Here we look at 7 crystals that contain oxygen. Their bulk moduli, as listed below, are results of calculations with LDA, performed in the unnamed code. Only the mean atomic mass is not a calculated quantity here, as it follows from the formula.

| crystal | bulk modulus (GPa) | mean atomic mass (u) |
|---|---|---|
| LaZnSbO (P4/nmm) | 69 | 85.51 |
| LaOF (P4/nmm) | 128 | 57.97 |
| In2O3 (corundum) | 177 | 55.53 |
| TcAgO4 (I4_1/a) | 71 | 44.81 |
| CaSnO3 (R-3) | 140 | 41.36 |
| CoO (P6_3mc) | 184 | 37.47 |
| GeO2 (rutile) | 245 | 34.88 |

There is a general tendency for the bulk modulus to be lower where the mean atomic mass is higher. The tendency does not hold for every pair. Compare LaOF and TcAgO4: LaOF has the higher mean atomic mass (57.97 u against 44.81 u), while its bulk modulus is higher (128 GPa against 71 GPa). Of the crystals in the table, GeO2 has the highest bulk modulus, 245 GPa, and LaZnSbO has the lowest, 69 GPa.